A look at band gaps in crystals of space group P4/mmm

Using VASP and HSE03, we calculated the band gaps for 12 crystals of space group P4/mmm, and the table shows the results. The atomic positions and cell shapes come from an earlier relaxation with PBEsol. The mean atomic mass is simply worked out from the formula, not calculated like the other properties.

```
crystal    band gap (eV)  mean atomic mass (u)
Eu4Te2SeS          0.000                   122
Ba2NbFeO6          0.000                    52
ScGaN2             0.450                    36
Cs2SnPbI6          0.782                   135
ScInN2             1.468                    47
ScAlN2             1.597                    25
Ba2ScTaO6          2.108                    60
InAlN2             2.213                    42
CaTi2PbO6          2.458                    44
HfTiPb2O6          2.611                    74
TiSnPb2O6          2.820                    68
K2ICl              5.183                    60
```

Whatever the mean atomic mass, the band gap seems to go its own way in this table.